This table records the calculated linear thermal expansion coefficient at 300 K, longitudinal speed of sound, basal-plane product of resistivity and mean free path and Drude plasma energy for 6 crystals that contain tantalum. All calculations were done with PBEsol in VASP.

| crystal | linear thermal expansion at 300 K (×10⁻⁶/K) | longitudinal speed of sound (km/s) | basal-plane product of resistivity and mean free path (×10⁻¹⁶ Ω m²) | Drude plasma energy (eV) |
|---|---|---|---|---|
| HfTaN2 (P-3m1) | 6 | 6.36 | 7.978 | 5.361 |
| HfTaNbC3 (I4mm) | 6 | 7.07 | 9.592 | 6.447 |
| HfTaC2 (P4/mmm) | 5 | 6.53 | 10.136 | 6.588 |
| ZrTa2C3 (I4/mmm) | 6 | 7.07 | 9.332 | 6.683 |
| Ta2Mo (I4/mmm) | 6 | 4.53 | 5.583 | 7.088 |
| Ta3Nb (P4/mmm) | 7 | 4.40 | 4.283 | 8.791 |

A mean longitudinal speed of sound of 6.89 km/s was found for the 3 crystals that contain carbon, and one of 5.10 km/s for all others. Across the table, the longitudinal speed of sound was generally higher for crystals whose basal-plane product of resistivity and mean free path was larger. The tendency did not hold for HfTaC2 and ZrTa2C3. Although the basal-plane product of resistivity and mean free path of HfTaC2 was larger (10.136 ×10⁻¹⁶ Ω m², compared with 9.332 ×10⁻¹⁶ Ω m²), its longitudinal speed of sound came out lower (6.53 km/s, compared with 7.07 km/s).